You'll find 10 crystals of three elements listed below together with their bulk modulus and elastic constant C13, each calculated with PBEsol using VASP.

```
crystal   structure  bulk modulus (GPa)  C13 (GPa)
ZrWC           P3m1               231.4        137
Ti3Ru2Mo     P4/mmm               217.1        136
MgPt2W       P4/mmm               196.7        136
CdFeO2       P4/mmm               164.1        130
Al2SbP       P4/mmm                82.1         42
Sc3GaAs4       P3m1                62.3         31
SrAg2Se2      P-3m1                57.1         39
GaAgTe2       I-42d                49.2         41
Zn2CdTe3       P3m1                46.6         30
Mg2TeS         P3m1                43.8         32
```

The table suggests that the elastic constant C13 tends to be higher in crystals whose bulk modulus is higher, at least as a rule. The trend breaks down for Sc3GaAs4 and GaAgTe2. Although Sc3GaAs4 has the higher bulk modulus of the two (62.3 GPa and 49.2 GPa), its elastic constant C13 is lower than that of GaAgTe2 (31 GPa and 41 GPa). ZrWC has the highest bulk modulus in the table, at 231.4 GPa, and Mg2TeS the lowest, at 43.8 GPa. Split the table into the 3 crystals that contain tellurium and the rest, and the mean bulk modulus is 46.5 GPa in the first group and 144.4 GPa in the second.